# Computed mean nearest-neighbour distance, formation energy and lattice thermal conductivity at 300 K for crystals of space group I-4m2 that contain nitrogen

We computed the mean nearest-neighbour distance, formation energy and lattice thermal conductivity at 300 K of 9 crystals of space group I-4m2 that contain nitrogen at the PET-OMAD-S level in UPET, and the table gathers the values.

| crystal | mean nearest-neighbour distance (Å) | formation energy (eV/atom) | lattice thermal conductivity at 300 K (W/(m K)) |
|---|---|---|---|
| Al3As2N | 2.213 | -0.4970 | 15 |
| Ga2InN3 | 1.992 | -0.3699 | 76 |
| Al2InN3 | 1.948 | -0.9402 | 84 |
| ScAl2N3 | 1.941 | -1.4926 | 103 |
| AlGa4N5 | 1.932 | -0.7792 | 98 |
| AlGa2N3 | 1.921 | -0.8954 | 104 |
| Al2GaN3 | 1.904 | -1.1834 | 110 |
| B3AsN2 | 1.689 | -0.3364 | 109 |
| B3PN2 | 1.662 | -0.6302 | 199 |

The mean nearest-neighbour distance is largest for Al3As2N (2.213 Å) and smallest for B3PN2 (1.662 Å). As a rule, though not a strict one, the mean nearest-neighbour distance decreases as the lattice thermal conductivity at 300 K increases. One departure concerns ScAl2N3 and AlGa4N5. With 103 W/(m K), ScAl2N3 has a higher lattice thermal conductivity at 300 K than AlGa4N5 with 98 W/(m K), but its mean nearest-neighbour distance is larger: 1.941 Å compared with 1.932 Å.